The densities of states near the Fermi level of 14 crystals of space group P3m1 appear in the table that follows. They come from calculations with LDA, carried out in FLEUR. All geometries were taken from earlier relaxations with rev-vdW-DF2. We should add that the mean atomic mass comes from the formula of each crystal rather than from the calculations.

```
crystal     DOS within 0.2 eV of the Fermi level (states/eV per atom)  mean atomic mass (u)
WSnS4                                                            0.23                 71.80
PtTeSe                                                           0.35                133.88
TaWSeS3                                                          0.41                 89.99
NbMoSnSe6                                                        0.43                 86.82
SiGe2C                                                           0.43                 46.34
Ti2VSe4S2                                                        0.44                 58.52
Ge2SnC                                                           0.45                 69.00
TaWSe3S                                                          0.45                105.63
TiTeSe                                                           0.45                 84.81
TaCrSe2S2                                                        0.51                 75.83
CdSiGe2Te5                                                       0.60                102.64
Cu2SnPbS5                                                        0.70                 68.14
Nb2SeS3                                                          0.89                 60.16
Re2Te2SeS                                                        0.93                123.11
```

The highest density of states near the Fermi level in the table belongs to Re2Te2SeS, at 0.93 states/eV per atom, and the lowest to WSnS4, at 0.23 states/eV per atom. No clear tendency links the densities of states near the Fermi level to the mean atomic masses of these crystals.